Mean nearest-neighbour distance, band gap and density for a set of crystals that contain sulfur

The table lists 14 crystals that contain sulfur with their mean nearest-neighbour distance, band gap and density. We calculate all values with PBEsol+D3 in SIESTA 5.4.2.

| crystal | structure | mean nearest-neighbour distance (Å) | band gap (eV) | density (g/cm³) |
|---|---|---|---|---|
| In4Se3S | C2/m | 2.61 | 0.404 | 5.41 |
| Sn4Te3SeS4 | P3m1 | 2.73 | 0.000 | 5.88 |
| BaB2S4 | Cc | 2.04 | 2.380 | 3.39 |
| Cd5Se2S3 | R3m | 2.54 | 0.777 | 5.27 |
| Cd2HgSe2S | I-4m2 | 2.57 | 0.247 | 6.41 |
| MgS | wurtzite | 2.45 | 3.383 | 2.07 |
| Na4Ag4Te2SeS | I4mm | 2.81 | 0.233 | 5.61 |
| Zn4S3O | Cm | 2.14 | 0.842 | 4.55 |
| Li2S | Pnma | 2.39 | 3.698 | 1.86 |
| In4Se3S | P2_1 | 2.62 | 0.250 | 6.14 |
| Ga4Se3S | P3m1 | 2.42 | 0.876 | 4.95 |
| Ga4Te2SeS | P3m1 | 2.49 | 0.221 | 5.10 |
| Cd2SeS | P-4m2 | 2.54 | 0.917 | 5.39 |
| MgCd2S3 | I-4m2 | 2.46 | 1.879 | 4.09 |

The mean nearest-neighbour distance ranges from 2.04 Å for BaB2S4 to 2.81 Å for Na4Ag4Te2SeS. The density and the mean nearest-neighbour distance tend to rise together. A higher density usually goes with a larger mean nearest-neighbour distance. An exception is Cd2HgSe2S against Na4Ag4Te2SeS. Its density is higher (6.41 g/cm³ against 5.61 g/cm³), yet its mean nearest-neighbour distance is smaller (2.57 Å against 2.81 Å).